Here you will find 15 crystals of three elements, each with its density of states near the Fermi level, volume per atom and formation energy as calculated in the unnamed plane-wave code at the LDA level.

```
crystal   structure  DOS within 0.2 eV of the Fermi level (states/eV per atom)  volume per atom (Å³)  formation energy (eV/atom)
BaTaS3     P6_3/mmc                                                       0.28                  21.7                       −1.68
YIr2Si2      I4/mmm                                                       0.34                  15.8                       −1.14
CuAuSn8        C222                                                       0.45                  23.4                       −0.06
ReMoO6       P4/mmm                                                       0.15                  13.1                       −2.11
Ca2AgAu     Heusler                                                       0.64                  22.1                       −0.57
NiAu2Pt       P-6m2                                                       0.99                  14.7                        0.13
Cd3TeS2      I4/mmm                                                       0.16                  21.6                       −0.43
W2MoN3         Immm                                                       0.56                   9.8                       −0.28
NbReS4        P-6m2                                                       0.75                  17.3                       −0.87
Ni4Si3Ge         Pm                                                       0.27                  11.8                       −0.55
Ta4Ge3C       P-43m                                                       0.56                  20.3                        0.73
MnCoGe     P6_3/mmc                                                       0.82                  11.3                       −0.20
AgAu2Pt       P-6m2                                                       0.34                  15.9                        0.00
NbSiC2       P6_3mc                                                       0.41                  11.9                        0.14
SiGe2C          R3m                                                       0.14                  15.9                        0.44
```

Looking at the formation energy, ReMoO6 is at the low end of the table with −2.11 eV/atom and Ta4Ge3C at the high end with 0.73 eV/atom. In this table, the formation energy and the density of states near the Fermi level show no clear relation. Splitting the table helps here: 3 crystals contain carbon, with a mean formation energy of 0.44 eV/atom, against −0.65 eV/atom for the others.